### Calculated Poisson's ratio, Debye temperature and longitudinal speed of sound of crystals of space group Cm

Calculated values (PET-OMat-S, UPET 0.3.1) of the Poisson's ratio, Debye temperature and longitudinal speed of sound for 13 crystals of space group Cm follow.

```
crystal      Poisson's ratio  elastic Debye temperature (K)  longitudinal speed of sound (km/s)
TaVP2O10               0.265                         392.67                                 4.9
Al3GaIn2N6             0.261                         598.12                                 7.4
Al6As5P                0.255                         402.58                                 6.0
Mg2Cd2TeSe3            0.338                         198.84                                 3.7
AlGa5As6               0.235                         326.93                                 4.8
Al2Ni3Sb2              0.299                         361.87                                 5.1
Ni2PdPt2               0.349                         299.50                                 4.5
Cs3K9Zn2Se8            0.290                         162.37                                 3.0
ScAl2B5N8              0.297                         960.79                                10.8
In6As5P                0.268                         245.20                                 4.0
Si2Ge2PbC              0.298                         288.67                                 4.4
Al2Ga3InN6             0.249                         622.27                                 7.5
AlGa3Au2P6             0.340                         263.15                                 4.4
```

Longitudinal speed of sound ranges from 3.0 km/s for Cs3K9Zn2Se8 to 10.8 km/s for ScAl2B5N8. The tendency is clear but not strict: a higher longitudinal speed of sound usually means a higher Debye temperature. Compare Al2Ni3Sb2 with TaVP2O10: longitudinal speed of sound 5.1 km/s against 4.9 km/s, Debye temperature 361.87 K against 392.67 K. The longitudinal speed of sound of Al2Ni3Sb2 is higher, yet its Debye temperature is lower. For the 3 crystals that contain nitrogen, the mean longitudinal speed of sound is 8.6 km/s, against 4.5 km/s for the others.